**Computed maximum atomic spin moment, density of states near the Fermi level, volume per atom and degree of spin polarisation near the Fermi level for a set of crystals that contain chromium**

The table below collects the maximum atomic spin moment, density of states near the Fermi level, volume per atom and degree of spin polarisation near the Fermi level of 9 crystals that contain chromium, all of which were calculated with PBEsol in VASP.

```
crystal	max. spin moment of an atom (μB)	DOS within 0.2 eV of the Fermi level (states/eV per atom)	volume per atom (Å³)	degree of spin polarisation (%)
CrFeIr4Ge2 (R-3m)	2.94	0.90	13.9	1
Sr2HfCrO6 (Fm-3m)	1.87	0.39	12.2	100
Cr3Fe3Sn2 (Amm2)	2.07	0.85	13.5	11
CrGeTe2 (Pnnm)	3.65	0.28	24.2	94
VCr2Te4 (C2/m)	2.93	0.60	22.3	29
HfTi2CrN4 (Cmmm)	1.45	0.40	9.6	18
CrSi2 (fluorite)	2.19	0.87	14.6	14
TaCrRu2N4 (P3m1)	1.66	0.77	9.8	26
Zr4CrC2N3 (I4/mmm)	2.58	0.29	11.7	14
```

As a rough tendency, rather than a strict rule, the volume per atom is larger for those crystals whose maximum atomic spin moment is larger. The comparison between Zr4CrC2N3 and Cr3Fe3Sn2 does not fit this picture. The maximum atomic spin moment of Zr4CrC2N3 is 2.58 μB, larger than the 2.07 μB of Cr3Fe3Sn2, but the volume per atom of Zr4CrC2N3 is smaller, at 11.7 Å³ compared with 13.5 Å³. Of all the crystals listed, CrGeTe2 shows the largest maximum atomic spin moment (3.65 μB), while the smallest maximum atomic spin moment belongs to HfTi2CrN4 (1.45 μB).